# Band gap, electron affinity and ionisation energy for a set of films that contain oxygen

HSE06@PBE calculations in GPAW give the band gap, electron affinity and ionisation energy of the 8 films that contain oxygen listed here. The crystal structures come from an earlier relaxation with PBEsol.

\begin{tabular}{lrrrrr}
\hline
crystal & crystal structure & film & band gap (eV) & electron affinity (eV) & ionisation energy (eV) \\
\hline
SiGeO4(010) & Pc & 14.1 Å & 4.9 & 4.50 & 9.4 \\
MgO(110) & rock salt & 13.4 Å & 3.7 & 2.25 & 6.0 \\
CdSO4(100) & Pmn2\_1 & 9.8 Å & 4.9 & 4.15 & 9.0 \\
Pb3C3S2O7(010) & – & 8 Å, S at the surface & 3.3 & 3.00 & 6.3 \\
TaNO(100) & C2/m & 18.6 Å & 3.6 & 4.00 & 7.6 \\
SnO2(10-10) & P3\_121 & 7.6 Å & 2.8 & 5.37 & 8.2 \\
HfGeO4(100) & I-4m2 & 3.8 Å & 5.0 & 4.10 & 9.1 \\
HfO2(010) & P2\_1/c & 10.4 Å & 3.3 & 1.55 & 4.8 \\
\hline
\end{tabular}

The ionisation energy is highest for SiGeO4(010) and lowest for HfO2(010), at 9.4 eV and 4.8 eV. Electron affinity and ionisation energy tend to rise together, with a larger electron affinity mostly paired with a higher ionisation energy. One exception is SnO2(10-10). Its electron affinity is larger than that of HfGeO4(100), 5.37 eV against 4.10 eV, but its ionisation energy is lower, 8.2 eV against 9.1 eV.